For 9 crystals of space group P-43m, the table reports the maximum zone-centre phonon frequency without LO shift and Poisson's ratio as calculated with PBEsol in Quantum ESPRESSO.

<table>
<tr><th>crystal</th><th>max. phonon at Γ, no LO shift (cm⁻¹)</th><th>Poisson's ratio</th></tr>
<tr><td>Hg4TeSe3</td><td>162.0</td><td>0.37</td></tr>
<tr><td>Zn4SeS3</td><td>311.6</td><td>0.31</td></tr>
<tr><td>In4SbP3</td><td>297.1</td><td>0.30</td></tr>
<tr><td>NbCu3Se4</td><td>316.8</td><td>0.25</td></tr>
<tr><td>NbCu3S4</td><td>432.8</td><td>0.25</td></tr>
<tr><td>NbCu3Te4</td><td>261.3</td><td>0.24</td></tr>
<tr><td>InB3P4</td><td>643.5</td><td>0.24</td></tr>
<tr><td>Si3P4</td><td>506.0</td><td>0.20</td></tr>
<tr><td>B4AsN3</td><td>1139.0</td><td>0.16</td></tr>
</table>

The table places Hg4TeSe3 at the top in Poisson's ratio with 0.37 and B4AsN3 at the bottom with 0.16. The table shows a tendency for the maximum zone-centre phonon frequency without LO shift to be lower when the Poisson's ratio is higher. Compared with NbCu3Te4, Zn4SeS3 has a higher Poisson's ratio (0.31 against 0.24) and still a maximum zone-centre phonon frequency without LO shift that is higher (311.6 cm⁻¹ against 261.3 cm⁻¹). A mean Poisson's ratio of 0.31 holds for the 3 crystals that contain selenium, against 0.23 for the rest.